### Elastic constant C11, Debye temperature and mean nearest-neighbour distance for a set of crystals of space group Pm-3m that contain nitrogen

This table contains elastic constant C11, Debye temperature and mean nearest-neighbour distance of 9 crystals of space group Pm-3m that contain nitrogen. The values come from PBEsol calculations run in VASP 6.6.1.

| crystal | C11 (GPa) | elastic Debye temperature (K) | mean nearest-neighbour distance (Å) |
|---|---|---|---|
| Y3MgN | 137.68 | 392.8 | 2.61 |
| Sc3InN | 234.35 | 532.2 | 2.39 |
| Sc3TlN | 236.82 | 457.1 | 2.39 |
| Sc3GaN | 260.65 | 593.9 | 2.35 |
| InNi3N | 332.34 | 426.4 | 2.07 |
| Sc4CN3 | 390.70 | 839.7 | 2.26 |
| Cr3AlN | 498.24 | 663.6 | 2.05 |
| ZrHf3N4 | 649.22 | 544.8 | 2.25 |
| V4CN3 | 726.26 | 921.0 | 2.04 |

Y3MgN has the largest mean nearest-neighbour distance, at 2.61 Å. V4CN3 has the smallest, at 2.04 Å. A larger mean nearest-neighbour distance mostly goes with a lower elastic constant C11 in this table.

Compared with InNi3N, Sc4CN3 has a larger mean nearest-neighbour distance (2.26 Å against 2.07 Å) but a higher elastic constant C11 (390.70 GPa against 332.34 GPa), contrary to the tendency. Similar mean nearest-neighbour distance does not imply similar elastic constant C11: Sc4CN3 (2.26 Å, 390.70 GPa) and ZrHf3N4 (2.25 Å, 649.22 GPa) are an example.